### The mean nearest-neighbour distance and formation energy of crystals that contain gallium

For 11 crystals that contain gallium, the following table gives the mean nearest-neighbour distance and formation energy as calculated with PBEsol in VASP. The mean atomic mass is given by the formula and is not a calculated result.

```
crystal            mean nearest-neighbour distance (Å)  mean atomic mass (u)  formation energy (eV/atom)
GaInBiAs (Cm)                                     2.59                   117                       −0.05
Zn2GaAgS4 (Aem2)                                  2.31                    55                       −0.64
Mn6GaInC2 (Fm-3m)                                 2.06                    54                       −0.11
Ti3Ga (P6_3/mmc)                                  2.76                    53                       −0.36
AlGa3TlN5 (R3m)                                   1.95                    51                       −0.42
AlGa3In4N8 (P-4)                                  1.99                    50                       −0.39
Y2Ga5N7 (R-3m)                                    2.19                    45                       −0.56
Mg3GaN (Pm-3m)                                    2.31                    31                       −0.44
Al2GaF9 (P-3m1)                                   1.81                    25                       −3.25
Li4Al3GaO8 (P1)                                   1.83                    19                       −2.62
AlGaB4N6 (Pm)                                     1.59                    19                       −0.92
```

The mean nearest-neighbour distance and the mean atomic mass largely go together: a larger mean nearest-neighbour distance usually comes with a higher mean atomic mass. Mg3GaN and AlGa3TlN5 go against this tendency: Mg3GaN has the larger mean nearest-neighbour distance (2.31 Å against 1.95 Å), yet its mean atomic mass is lower (31 u against 51 u). Ti3Ga has the largest mean nearest-neighbour distance in the table, 2.76 Å, and AlGaB4N6 has the smallest, 1.59 Å.